Calculated shear modulus and volume per atom for crystals that contain zinc

For 13 crystals that contain zinc, the table gives the shear modulus and volume per atom as calculated with PET-OMAD-S in UPET.

| crystal | structure | shear modulus (GPa) | volume per atom (Å³) |
|---|---|---|---|
| Mg3ZnW4N8 | C2/m | 170.57 | 9.68 |
| MgZn2Si3N6 | P31m | 91.23 | 10.57 |
| ZnSiN2 | P-6m2 | 74.28 | 9.96 |
| ZnSnN2 | F-43m | 59.68 | 13.53 |
| Zn2BeCu3 | P-3m1 | 34.63 | 11.48 |
| ZnS | zinc blende | 33.32 | 19.22 |
| Zn3BeTe4 | P-43m | 27.17 | 26.46 |
| Zn6TeSe5 | R3 | 26.47 | 23.27 |
| Zn2HgSe2S | I-4m2 | 23.51 | 23.18 |
| Mg2ZnCdSeS3 | Cm | 18.90 | 23.00 |
| Mg4ZnHgSe2S4 | Cm | 16.56 | 23.48 |
| ZnHg3Te2SeS | Cm | 14.86 | 28.86 |
| YZn | R-3m | 14.80 | 24.05 |

In most cases, a crystal with a higher shear modulus has a smaller volume per atom. One exception is Zn3BeTe4 compared with Mg2ZnCdSeS3: a higher shear modulus (27.17 GPa against 18.90 GPa), but a larger volume per atom (26.46 Å³ against 23.00 Å³). The volume per atom averages 10.94 Å³ among the 4 crystals that contain nitrogen and 22.56 Å³ among the rest. ZnHg3Te2SeS has the largest volume per atom in the table, 28.86 Å³, and Mg3ZnW4N8 the smallest volume per atom, 9.68 Å³.